The table lists the lattice parameter a and formation energy of 6 crystals of space group Pa-3 that contain tellurium. All values were calculated with r2SCAN in VASP 6.6.1.

```
crystal  a (Å)  formation energy (eV/atom)
SnTe2O6  8.506                       −1.37
CaTe2    7.582                       −1.21
MgTe2    7.077                       −0.71
RhTe2    6.500                       −0.44
PdTe2    6.667                       −0.29
ReTe2    6.527                        0.20
```

A higher formation energy usually goes with a smaller lattice parameter a in this table. Not all pairs follow the trend. PdTe2 has a higher formation energy than RhTe2 (−0.29 eV/atom vs. −0.44 eV/atom). Its lattice parameter a is larger, though: 6.667 Å vs. 6.500 Å.